Calculated elastic constant C33 and volume per atom of crystals of three elements

This entry records calculated elastic constant C33 and volume per atom for 18 crystals of three elements. All values were obtained with r2SCAN as implemented in the unnamed code.

| crystal | structure | C33 (GPa) | volume per atom (Å³) |
|---|---|---|---|
| In5As2P3 | I-4m2 | 92 | 26.820 |
| Pb4TeSe3 | R3m | 39 | 31.428 |
| Sc6AsN5 | P31m | 126 | 15.815 |
| Hf2AlCu | P4/mmm | 168 | 17.480 |
| Cu2PbS2 | I4/mmm | 123 | 17.900 |
| VWN2 | P-6m2 | 835 | 9.403 |
| TiAlW2 | P4/mmm | 375 | 15.704 |
| TaSiC2 | P6_3mc | 351 | 12.288 |
| In2MoO6 | P4_2/mnm | 378 | 12.298 |
| La3Te2S | I4/mmm | 115 | 31.478 |
| In3AsP2 | P3m1 | 123 | 26.642 |
| BaNbS3 | P6_3/mmc | 155 | 23.722 |
| Al2PN | R3m | 300 | 15.022 |
| Al2CuRh | P4/mmm | 214 | 13.091 |
| Ta4NbN5 | P-6m2 | 853 | 10.787 |
| Mo2SiP | P-6m2 | 443 | 14.595 |
| NaGaTe2 | I4/mcm | 76 | 29.129 |
| Pb6TeSe5 | P3m1 | 103 | 37.149 |

A higher elastic constant C33 generally goes together with a smaller volume per atom in this table. The tendency does not hold for TiAlW2 and Al2CuRh. Although the elastic constant C33 of TiAlW2 is higher (375 GPa, compared with 214 GPa), its volume per atom of 15.704 Å³ is larger than the 13.091 Å³ of Al2CuRh.